We calculate the band gap and effective hole mass of 10 crystals of space group P2 that contain oxygen. We use r2SCAN and run the calculations in GPAW 26.7.0. The table below shows the results. The mean atomic mass is not a calculated result. It follows from the formula alone.

| crystal | band gap (eV) | mean atomic mass (u) | hole mass (mₑ) |
|---|---|---|---|
| LaLuTa2O8 | 4.48 | 67.0 | 2.7 |
| LuYTa2O8 | 4.55 | 62.8 | 2.0 |
| LuScTa2O8 | 4.61 | 59.2 | 2.2 |
| LuTa2AlO8 | 4.16 | 57.7 | 1.7 |
| La2TaNbO8 | 3.96 | 56.6 | 1.9 |
| LuYTaNbO8 | 4.02 | 55.5 | 1.8 |
| HfSn3O8 | 3.06 | 55.2 | 2.4 |
| ScTa2AlO8 | 4.06 | 46.8 | 1.9 |
| SiGePbO6 | 2.16 | 44.9 | 2.9 |
| AlCuMo2O8 | 0.61 | 34.2 | 1.6 |

The band gap of LuScTa2O8 is 4.61 eV. This is the largest value here. The smallest value belongs to AlCuMo2O8, at 0.61 eV. Crystals with a larger band gap mostly have a higher mean atomic mass as well. An exception is LuScTa2O8 against LaLuTa2O8. Its band gap is larger (4.61 eV against 4.48 eV), yet its mean atomic mass is lower (59.2 u against 67.0 u). Group the crystals. Those that contain tantalum (7 of them) average 4.26 eV in band gap. The remaining ones average 1.94 eV.